**Crystals of space group R-3m: minimum optical phonon frequency and elastic constant C33**

Calculations with MACE-MPA-0, performed in MACE 0.3.16, yield the minimum optical phonon frequency and elastic constant C33 of the 9 crystals of space group R-3m listed below.

```
crystal,min. optical phonon at Γ (cm⁻¹),C33 (GPa)
Fe2Ni3,74.98,349.2
Hf5B4N,60.64,308.3
HfSi5N8,117.65,549.0
Mg2PBr,-44.28,83.8
Ti4VN5,124.80,386.6
Sn5Te2Se3,24.05,54.9
Ni4Pd,76.36,354.9
VCoN2,-188.85,286.4
TiSnN2,-231.88,216.9
```

The elastic constant C33 and the minimum optical phonon frequency tend to rise together across the table. The tendency does not hold for VCoN2 and Sn5Te2Se3. With an elastic constant C33 of 286.4 GPa, VCoN2 exceeds Sn5Te2Se3 (54.9 GPa), but the minimum optical phonon frequency of VCoN2, -188.85 cm⁻¹, is lower than that of Sn5Te2Se3, 24.05 cm⁻¹. The minimum optical phonon frequency ranges from -231.88 cm⁻¹ for TiSnN2 to 124.80 cm⁻¹ for Ti4VN5. The table reports imaginary phonon frequencies with a negative sign. A structure for which such a frequency appears is not stable in the form given.